The table lists 16 crystals of space group P2_1/c with their mean nearest-neighbour distance and band gap, calculated with rVV10 in the unnamed code.

| crystal | mean nearest-neighbour distance (Å) | band gap (eV) |
|---|---|---|
| HCCl2 | 1.4468 | 4.8 |
| H4SeCN2 | 1.1736 | 3.3 |
| H3CI | 1.3085 | 3.1 |
| SiS2 | 2.1549 | 2.9 |
| ZnSi2H6 | 1.5995 | 2.4 |
| H3C5 | 1.1687 | 2.4 |
| ZnH10C10N2Cl4 | 1.3217 | 2.1 |
| C5Cl4 | 1.5480 | 2.1 |
| MoO3 | 1.7747 | 1.7 |
| TeH3C4 | 1.2519 | 1.7 |
| PdN2O6 | 1.3494 | 1.4 |
| H3C3S | 1.2473 | 1.3 |
| GeSnS3 | 2.3427 | 1.2 |
| H3C8NOF2 | 1.2337 | 0.9 |
| HC5SIO | 1.4063 | 0.8 |
| PdSeS | 2.3237 | 0.0 |

The band gap does not follow the mean nearest-neighbour distance in any clear way here. Averaged over the 3 crystals that contain chlorine, the band gap is 3.0 eV. Over the remaining crystals it is 1.8 eV. Band gap: maximum for HCCl2 (4.8 eV), minimum for PdSeS (0.0 eV).

Calculations like these leave open whether all of the crystals can be made, and some of them exist only on paper.